A table of band gap, density and mean nearest-neighbour distance for crystals of space group R3m that contain tellurium

Using Quantum ESPRESSO with PBE+D3(BJ), the band gap, density and mean nearest-neighbour distance were calculated for 6 crystals of space group R3m that contain tellurium. The table below shows what came out. Unlike the other columns, the mean atomic mass needs no calculation of this kind. We can work it out from the formula alone.

<table>
<tr><th>crystal</th><th>band gap (eV)</th><th>mean atomic mass (u)</th><th>density (g/cm³)</th><th>mean nearest-neighbour distance (Å)</th></tr>
<tr><td>Al4TeSeS2</td><td>0.33</td><td>47</td><td>3.2</td><td>2.4385</td></tr>
<tr><td>GaAuTeSe</td><td>0.00</td><td>118</td><td>7.9</td><td>2.5386</td></tr>
<tr><td>HgPbTe2</td><td>0.21</td><td>166</td><td>7.3</td><td>2.9015</td></tr>
<tr><td>In4TeSeS2</td><td>0.23</td><td>91</td><td>5.2</td><td>2.6483</td></tr>
<tr><td>AlGaTl2Te2Se2</td><td>0.00</td><td>115</td><td>6.4</td><td>2.6524</td></tr>
<tr><td>Ga4TeSeS2</td><td>0.35</td><td>69</td><td>4.7</td><td>2.4430</td></tr>
</table>

In this table, a larger band gap mostly comes with a lower density. We should read this as a tendency, since not every pair of crystals follows it. We can see an exception when we compare HgPbTe2 with AlGaTl2Te2Se2. HgPbTe2 has the larger band gap (0.21 eV against 0.00 eV), and yet its density of 7.3 g/cm³ is higher than the 6.4 g/cm³ of AlGaTl2Te2Se2.

Look at the series Al4TeSeS2 0.33 eV, Ga4TeSeS2 0.35 eV, In4TeSeS2 0.23 eV. The crystals share all elements but one, and that one moves down a group. The band gap changes along the way, but not always in the same direction. Taking the mean band gap over the 3 crystals that contain sulfur gives 0.30 eV. For the remaining crystals, the mean is 0.07 eV.